The work function and maximum atomic spin moment shown here were calculated for 8 films that contain nickel with SIESTA at the RPBE level. Before these calculations, the structures were relaxed with PBE.

```
crystal           crystal structure                     film  work function (eV)  max. spin moment of an atom (μB)
InNi3(111)               Cu3Au type                    6.5 Å               4.275                              0.42
NiAu2Pd(110)                 P4/mmm                    6.2 Å               4.755                              0.70
NiO(001)                  rock salt                    6.3 Å               3.946                              1.43
AlCo3Ni2Ir2(100)                  –  10 Å, Al at the surface               4.221                              1.78
Fe4Ni3(110)                    C2/m                   11.8 Å               4.115                              2.83
FeCoNi(100)                    Imm2                    4.9 Å               3.759                              3.04
FeNi(010)                    P4/mmm                    5.4 Å               3.941                              3.05
MnNi2Sn(110)                Heusler                    8.6 Å               4.059                              4.12
```

The largest maximum atomic spin moment belongs to MnNi2Sn(110) with 4.12 μB, the smallest maximum atomic spin moment to InNi3(111) with 0.42 μB. In general, the maximum atomic spin moment decreases as the work function increases, though not in every case. Fe4Ni3(110) and NiO(001) go against this. Fe4Ni3(110) has the larger work function (4.115 eV against 3.946 eV), yet its maximum atomic spin moment, 2.83 μB, is larger than that of NiO(001), 1.43 μB. MnNi2Sn(110) and FeCoNi(100) also run against the trend. The work function of MnNi2Sn(110) is larger (4.059 eV against 3.759 eV), but the maximum atomic spin moment of MnNi2Sn(110), 4.12 μB, is larger than the 3.04 μB found for FeCoNi(100). The work function hardly separates NiO(001) (3.946 eV) from FeNi(010) (3.941 eV), while the maximum atomic spin moment does, with 1.43 μB against 3.05 μB. A mean maximum atomic spin moment of 2.97 μB holds for the 3 crystals that contain iron. The rest average 1.69 μB.